**Table of maximum atomic spin moments for crystals that contain fluorine**

This table contains 17 crystals that contain fluorine. Their maximum atomic spin moments were not taken from experiment but calculated with PBEsol in VASP. Unlike the other columns, the mean atomic mass is determined by the composition alone and does not come from the calculations.

```
crystal	structure	mean atomic mass (u)	max. spin moment of an atom (μB)
Li2MnO2F	Cc	20.0	3.60
VSiN2F2	Pm	24.2	0.94
LiVMnF6	P4_2nm	25.2	4.49
NaCoF4	Cmmm	26.3	3.08
NaVMnF6	P4_2nm	27.0	4.52
TiCdH3F3	Pmmm	27.5	0.37
TiCoF6	Fm-3m	27.6	2.71
LiCu2F5	Cmcm	28.6	0.72
VGeN2F2	Pm	31.6	0.96
RbKVF6	F-43m	32.2	0.95
FeCuF4	Cmmm	32.6	3.91
Sr2MnAlO5F	Pmmm	35.6	2.60
NdCN2F	Cmcm	40.7	2.84
Rb3CrF6	I4/mmm	42.2	2.80
KMnTlF4	I4mm	53.5	4.54
BaMnPF	P4/nmm	60.6	1.28
SmCoBiF	P4/nmm	109.3	5.49
```

The maximum atomic spin moment and the mean atomic mass appear to be unrelated for the crystals listed here. The maximum atomic spin moment ranges from 0.37 μB for TiCdH3F3 to 5.49 μB for SmCoBiF.